Using the unnamed code and r2SCAN, the outward shift of the neighbours, gap between filled and empty levels and maximum shift of a host atom were calculated for 15 point defects in crystals that contain selenium. The results are tabulated below.

```
crystal      crystal structure                                                    defect  mean outward shift of neighbours (Å)  gap between filled and empty levels (eV)  max. shift of a host atom (Å)
Zn2Hg3Te4Se                R3m                Te vacancy (site 4 of 4), cell of 29 atoms                                 -0.22                                      0.38                          0.897
GaCuHg2Se4               I-42m                              Se vacancy, cell of 31 atoms                                 -0.17                                      0.49                          0.853
ZnAl2Se4                   I-4                Al vacancy (site 1 of 2), cell of 34 atoms                                 -0.42                                      0.77                          0.833
Cd6Se5S                     R3                Se vacancy (site 2 of 3), cell of 23 atoms                                 -0.32                                      1.53                          0.753
Cd4SeS3                   P3m1                              Se vacancy, cell of 31 atoms                                 -0.24                                      1.47                          0.598
ZrSeS                        –                        S vacancy, sheet, cell of 35 atoms                                  0.42                                      0.00                          0.422
Cu2HgSnSe4               I-42m                       Sn-on-Se antisite, cell of 32 atoms                                  0.10                                      0.00                          0.418
Sn3Pb3Se5S                P3m1                Sn vacancy (site 2 of 3), cell of 35 atoms                                  0.17                                      0.00                          0.330
Hg2TeSe                  P-4m2                       Hg-on-Se antisite, cell of 32 atoms                                  0.14                                      0.00                          0.293
CdHg2Te2Se                P3m1                       Te-on-Se antisite, cell of 24 atoms                                  0.12                                      0.00                          0.137
Cd2SeS                   P-4m2                        S-on-Se antisite, cell of 32 atoms                                 -0.09                                      1.25                          0.085
Sc2Se3                     R-3                Sc vacancy (site 2 of 3), cell of 39 atoms                                  0.06                                      0.00                          0.073
Mg2Zn4Te5Se               P3m1         Zn-on-Te antisite (site 5 of 5), cell of 36 atoms                                 -0.06                                      0.00                          0.073
MoTeSe                       –  Te-on-Se antisite (site 1 of 2), sheet, cell of 36 atoms                                  0.03                                      0.17                          0.070
NaLuSeS                 I4_1md                        S-on-Se antisite, cell of 32 atoms                                 -0.05                                      2.35                          0.052
```

The outward shifts of the neighbours and gaps between filled and empty levels broadly run against each other: where the outward shift of the neighbours is larger, the gap between filled and empty levels is mostly smaller. The trend does not hold for the S-on-Se antisite in NaLuSeS and the Te vacancy in Zn2Hg3Te4Se. Although the outward shift of the neighbours of the S-on-Se antisite in NaLuSeS is larger (-0.05 Å compared with -0.22 Å), its gap between filled and empty levels of 2.35 eV is larger than the 0.38 eV of the Te vacancy in Zn2Hg3Te4Se.

A further exception is the Se vacancy in Cd4SeS3 compared with the Al vacancy in ZnAl2Se4: the outward shift of the neighbours of the Se vacancy in Cd4SeS3 is larger (-0.24 Å against -0.42 Å), yet its gap between filled and empty levels is larger (1.47 eV against 0.77 eV). Averaged over the 3 crystals that contain zinc, the outward shift of the neighbours is -0.23 Å. The remaining crystals average 0.01 Å.